### Table of mean nearest-neighbour distance and density: crystals of space group I4/mmm

This entry records mean nearest-neighbour distance and density for 10 crystals of space group I4/mmm. None of the values are measured: each comes from a PBEsol calculation in Quantum ESPRESSO.

| crystal | mean nearest-neighbour distance (Å) | density (g/cm³) |
|---|---|---|
| Cr4FeRu3N2 | 2.03 | 9.15 |
| Ba2PdF6 | 2.31 | 5.84 |
| Sr2PtS2O2 | 2.34 | 6.30 |
| Li5Br4F | 2.38 | 3.24 |
| Cu | 2.46 | 9.24 |
| LaCo2Ge2 | 2.49 | 8.10 |
| VMo4Si10 | 2.57 | 6.04 |
| NiW2 | 2.64 | 16.72 |
| Cs2AlInBr4Cl2 | 2.77 | 4.02 |
| BaCdSb2 | 3.14 | 6.68 |

As far as this table goes, knowing the mean nearest-neighbour distance of a crystal tells one little about its density. Mean nearest-neighbour distance runs from 2.03 Å for Cr4FeRu3N2 up to 3.14 Å for BaCdSb2.